# A table of longitudinal speed of sound, Young's modulus and volume per atom for crystals that contain bromine

For 18 crystals that contain bromine, the longitudinal speed of sound, Young's modulus and volume per atom given below were calculated with PET-MAD-S 1.6 in UPET.

```
crystal,longitudinal speed of sound (km/s),Young's modulus (GPa),volume per atom (Å³)
Cs2Rb2PBr (R-3m),2.1,9.9,49.05
CuAg3Br4 (P-43m),2.8,10.0,28.23
Cs3Br2Cl (P-6m2),2.4,14.1,46.39
Cs3BrCl2 (Immm),2.5,15.9,44.65
Cs4Pb4I9Br3 (Pm),2.1,16.0,44.30
CsNaGeBr6 (F-43m),2.5,16.7,35.69
Ag3SBr (R3),2.8,24.7,22.77
Ag2BrF (R-3m),3.1,30.6,18.75
NaAgBrCl (R3m),3.4,31.2,23.57
SrAgSeBr (P4/nmm),3.1,35.7,26.20
Li3AuBr4 (I4/mmm),3.2,35.9,22.13
NaLiBrCl (R3m),4.1,39.0,21.30
Cs2Cd2Br3Cl3 (R-3m),3.4,39.6,31.41
Cu2PBr (R3m),4.0,40.8,19.52
Zn2CdBr4F2 (I4/mmm),3.6,41.3,24.50
Pb2BrClF2 (P4mm),3.1,49.1,21.60
Li4BrCl3 (Pm-3m),5.0,53.1,17.71
AlCuBrN (I2_12_12_1),5.5,104.7,16.32
```

At the top of the volume per atom scale stands Cs2Rb2PBr with 49.05 Å³, at the bottom AlCuBrN with 16.32 Å³. Ordered by longitudinal speed of sound, the crystals fall roughly into the reverse order of volume per atom. Cs2Cd2Br3Cl3 is an exception: its longitudinal speed of sound is higher than that of Ag3SBr (3.4 km/s against 2.8 km/s), yet its volume per atom is larger (31.41 Å³ against 22.77 Å³).